Results for crystals of space group P4/mmm: density and volume per atom

In this table you will find 6 crystals of space group P4/mmm. I computed their density and volume per atom with PET-OMat-S, running UPET.

```json
[
  {"crystal": "Li2HfVO4", "density (g/cm³)": 6.57, "volume per atom (Å³)": 9.709},
  {"crystal": "LaYAl2O6", "density (g/cm³)": 5.89, "volume per atom (Å³)": 10.647},
  {"crystal": "Cd3BN3", "density (g/cm³)": 6.66, "volume per atom (Å³)": 13.898},
  {"crystal": "CoAg", "density (g/cm³)": 9.56, "volume per atom (Å³)": 14.490},
  {"crystal": "ScHfCo2", "density (g/cm³)": 9.12, "volume per atom (Å³)": 15.534},
  {"crystal": "NbIr", "density (g/cm³)": 14.62, "volume per atom (Å³)": 16.192}
]
```

If I compare two crystals from the table, the one with the higher density more often than not has the larger volume per atom. Not every pair fits. For Li2HfVO4 and LaYAl2O6 the density is 6.57 g/cm³ and 5.89 g/cm³, the volume per atom 9.709 Å³ and 10.647 Å³, so Li2HfVO4 has the smaller volume per atom in spite of its higher density. The density follows from two numbers, the mean atomic mass in u and the volume per atom in Å³. Their ratio times 1.6605 is the density in g/cm³. A near match in density, 6.57 g/cm³ for Li2HfVO4 and 6.66 g/cm³ for Cd3BN3, does not carry over to the volume per atom, which is 9.709 Å³ and 13.898 Å³. At one end of the range in density stands NbIr with 14.62 g/cm³, at the other LaYAl2O6 with 5.89 g/cm³.